# Table of density of states near the Fermi level and work function for films that contain palladium

Calculations with PBEsol in VASP 6.6.1 provided the density of states near the Fermi level and work function of the 13 films that contain palladium in the table.

\begin{tabular}{lrrrr}
\hline
crystal & crystal structure & film & DOS within 0.2 eV of the Fermi level (states/eV per atom) & work function (eV) \\
\hline
PdSe2(010) & Pa-3 & 6.3 Å & 0.3 & 5.0 \\
Ni4PdSi5(001) & – & 14 Å, Pd at the surface & 0.3 & 4.6 \\
Ag3Pd(311) & – & 10 Å, Pd at the surface & 0.4 & 4.9 \\
LiPd(110) & CsCl type & 6.2 Å & 0.4 & 4.0 \\
PdGe(100) & Pnma & 11.4 Å & 0.4 & 4.7 \\
InPd(110) & CsCl type & 11.5 Å & 0.4 & 4.6 \\
NiPdSiGe(100) & Pmn2\_1 & 5.2 Å & 0.4 & 4.5 \\
PdS(11-20) & NiAs type & 10.8 Å & 0.5 & 5.2 \\
FePd(11-20) & R-3m & 4.0 Å & 1.0 & 4.6 \\
Co2Pd(110) & I4/mmm & 7.4 Å & 1.1 & 4.9 \\
FeCo3Pd2(11-20) & – & 8 Å, Fe at the surface & 1.1 & 4.2 \\
FeCoPd(110) & I4mm & 7.8 Å & 1.1 & 4.8 \\
Ni2Pd(11-20) & P-3m1 & 6.5 Å & 1.8 & 4.7 \\
\hline
\end{tabular}

The largest work function in the table is found for PdS(11-20), with 5.2 eV. The smallest work function is that of LiPd(110), with 4.0 eV. No clear relation between the density of states near the Fermi level and the work function is apparent in this table.